Films with (001) faces and their calculated ionisation energy, band gap and electron affinity

For this part of the work we calculated the ionisation energy, band gap and electron affinity of 12 films with (001) faces, using PBEsol as implemented in SIESTA, and the results are collected in the table below. We took the crystal structures as relaxed earlier with PBE.

| crystal | crystal structure | film | ionisation energy (eV) | band gap (eV) | electron affinity (eV) |
|---|---|---|---|---|---|
| SrLaI4(001) | C2/c | 6.2 Å | 3.0 | 0.5 | 2.5 |
| Ge(001) | diamond | 13.0 Å, H-capped | 4.6 | 0.7 | 3.9 |
| In2MoO6(001) | P4_2/mnm | 14.4 Å | 4.5 | 0.9 | 3.7 |
| NaSb(001) | P2_1/c | 5.6 Å | 3.4 | 1.2 | 2.2 |
| Al2Ga2SiO8(001) | C2/m | 7.5 Å | 6.7 | 1.4 | 5.3 |
| BaSrS2(001) | – | 12 Å, Ba at the surface | 3.4 | 2.2 | 1.2 |
| HfO2(001) | Pbca | 5.1 Å | 7.0 | 2.7 | 4.3 |
| ZrHfO4(001) | P2_1 | 10.6 Å | 4.1 | 3.1 | 1.0 |
| HfGeO4(001) | I4_1/a | 10.6 Å | 7.4 | 3.5 | 3.9 |
| Y2HfO5(001) | Cmcm | 10.9 Å | 4.3 | 3.5 | 0.7 |
| ZnWO4(001) | P2/c | 5.0 Å | 7.7 | 3.8 | 3.9 |
| CaWO4(001) | I4_1/a | 5.8 Å | 7.4 | 4.1 | 3.2 |

Among these crystals, Al2Ga2SiO8(001) has the largest electron affinity, at 5.3 eV, while Y2HfO5(001) has the smallest, at 0.7 eV. On the whole, crystals with a higher ionisation energy also tend to have a larger electron affinity, although the trend is not without exceptions. The comparison between Y2HfO5(001) and SrLaI4(001) runs the other way. Although the ionisation energy of Y2HfO5(001) is higher, at 4.3 eV against 3.0 eV, its electron affinity is smaller, at 0.7 eV against 2.5 eV. A further exception appears in the comparison of ZnWO4(001) with Al2Ga2SiO8(001), where the higher ionisation energy belongs to ZnWO4(001) (7.7 eV as opposed to 6.7 eV) even though the electron affinity of ZnWO4(001), 3.9 eV, is smaller than that of Al2Ga2SiO8(001), 5.3 eV.